**Calculated maximum zone-centre phonon frequency without LO shift, net spin moment per atom and mean nearest-neighbour distance of crystals of four elements**

The table below lists the maximum zone-centre phonon frequency without LO shift, net spin moment per atom and mean nearest-neighbour distance of 6 crystals of four elements. All values were calculated with PBE in the unnamed plane-wave code.

| crystal | structure | max. phonon at Γ, no LO shift (cm⁻¹) | net moment per atom (μB) | mean nearest-neighbour distance (Å) |
|---|---|---|---|---|
| EuCdTeS | R3m | 170 | 1.747 | 2.912 |
| Cs2NaMoF6 | Fm-3m | 481 | 0.300 | 2.337 |
| Ba2TiTaO6 | P4/mmm | 584 | 0.017 | 2.184 |
| GaInCuO4 | R3m | 600 | 0.144 | 1.995 |
| CaLi2Mn3O8 | R-3m | 628 | 0.643 | 1.912 |
| Sc2Fe3Ru3C2 | P-4m2 | 705 | 0.231 | 2.125 |

The maximum zone-centre phonon frequency without LO shift and the mean nearest-neighbour distance move mostly in opposite directions: a higher maximum zone-centre phonon frequency without LO shift usually goes with a smaller mean nearest-neighbour distance. Sc2Fe3Ru3C2 and GaInCuO4 go against this tendency: Sc2Fe3Ru3C2 has the higher maximum zone-centre phonon frequency without LO shift (705 cm⁻¹ against 600 cm⁻¹), yet its mean nearest-neighbour distance is larger, 2.125 Å against 1.995 Å. The maximum zone-centre phonon frequency without LO shift spans from 170 cm⁻¹ for EuCdTeS to 705 cm⁻¹ for Sc2Fe3Ru3C2.